Computed density, band gap and mean nearest-neighbour distance of crystals of space group I-4 that contain tellurium

Listed here are 15 crystals of space group I-4 that contain tellurium together with their density, band gap and mean nearest-neighbour distance. The calculations used PBEsol as implemented in VASP. Only the mean atomic mass is not calculated. It is fixed by the formula.

```
crystal      mean atomic mass (u)  density (g/cm³)  band gap (eV)  mean nearest-neighbour distance (Å)
CdGePbTe4                     129              6.0            0.2                                2.712
AlTlHgTe4                     135              6.8            0.2                                2.703
ZnCd2HgTe4                    125              6.4            0.4                                2.703
MgZnCd2Te4                    103              5.3            1.2                                2.699
ZnAgAuGeTe4                   119              6.7            0.0                                2.653
LiGa2AgTe4                     96              5.4            1.0                                2.653
GeSnTe4                       117              5.7            0.0                                2.641
LiCuHgPbTe4                   124              6.5            0.0                                2.640
AlInCuAuTe4                   114              6.4            0.2                                2.623
MgCu2SnTe4                     98              5.5            0.0                                2.611
ZnCuAgSnTe4                   108              6.1            0.0                                2.609
AlInCu2Te4                     97              5.7            0.5                                2.595
MgCu2GeTe4                     92              5.5            0.0                                2.583
MgCu2SiTe4                     86              5.3            0.5                                2.575
BeTe4S                         92              5.7            0.0                                2.468
```

The largest mean nearest-neighbour distance in the table belongs to CdGePbTe4, at 2.712 Å, and the smallest to BeTe4S, at 2.468 Å. As a rule, the entries with a higher mean atomic mass are also those with a larger mean nearest-neighbour distance. Compare LiCuHgPbTe4 with MgZnCd2Te4. LiCuHgPbTe4 has the higher mean atomic mass, 124 u against 103 u, and still its mean nearest-neighbour distance of 2.640 Å is smaller than the 2.699 Å of MgZnCd2Te4. In MgCu2SiTe4 2.575 Å, MgCu2GeTe4 2.583 Å, MgCu2SnTe4 2.611 Å, only one element changes, going down a group, and the mean nearest-neighbour distance increases every time.